**Crystals of space group P-4m2 that contain nitrogen: minimum direct gaps**

For 14 crystals of space group P-4m2 that contain nitrogen we have calculated the minimum direct gaps with HSE06@PBE, using GPAW, and the results are collected in the following table. The geometries entering these calculations come from a prior relaxation with PBE. The mean atomic mass in the table is not a result of the calculations but follows directly from the formula.

```
crystal,minimum direct gap (eV),mean atomic mass (u)
GaAlN2,3.95,31
AlBN2,4.44,16
YTaN2F2,3.40,56
Ba2Hf2H3N3,2.97,68
GaInN2,1.14,53
Al2Ga3InN6,2.49,38
Ba2Hf2N3F3,3.56,73
InBN2,1.80,38
Ba2Hf2N3Cl3,1.45,78
Ba2Zr2N3F3,3.20,56
Y2AlInN4,1.82,47
LuTaN2F2,3.79,70
InAlN2,2.07,42
YGaN2,2.79,47
```

Of the crystals in the table, AlBN2 has the largest minimum direct gap, 4.44 eV, and GaInN2 the smallest, 1.14 eV. Comparing the minimum direct gap with the mean atomic mass, we find no clear pattern connecting the two for these crystals. If we separate out the 5 crystals that contain indium, their mean minimum direct gap comes to 1.86 eV, compared with 3.28 eV for the others.